# Values of formation energy and density of states near the Fermi level for crystals that contain indium

The table lists 11 crystals that contain indium together with their formation energy and density of states near the Fermi level. All values were calculated with PBE in GPAW 26.7.0.

| crystal | formation energy (eV/atom) | DOS within 0.2 eV of the Fermi level (states/eV per atom) |
|---|---|---|
| Zr2InNi2 (P4/mbm) | -0.54 | 0.655 |
| KInCu (half-Heusler) | 0.32 | 0.578 |
| In2Ni3Bi2 (C2/m) | -0.05 | 0.525 |
| In4Ni (Ccce) | -0.05 | 0.499 |
| In5Bi3 (R3m) | 0.05 | 0.492 |
| AlIn2 (I4/mmm) | 0.12 | 0.477 |
| In2PtBi2 (C2/c) | -0.19 | 0.453 |
| In3Au2Pd (R3m) | -0.22 | 0.412 |
| InAg4Ge (P-6m2) | 0.08 | 0.336 |
| Li4InAuGe2 (R-3m) | -0.32 | 0.310 |
| InB3Sb4 (Pm) | 0.47 | 0.155 |

For the formation energy, the two ends of the range are InB3Sb4 and Zr2InNi2. InB3Sb4 sits at the top with 0.47 eV/atom, and Zr2InNi2 sits at the bottom with -0.54 eV/atom. We find no clear trend connecting formation energy and density of states near the Fermi level for these crystals. It helps to look at a subset. Among the crystals, 3 contain nickel. Their mean formation energy is -0.21 eV/atom, against 0.04 eV/atom for the remaining ones.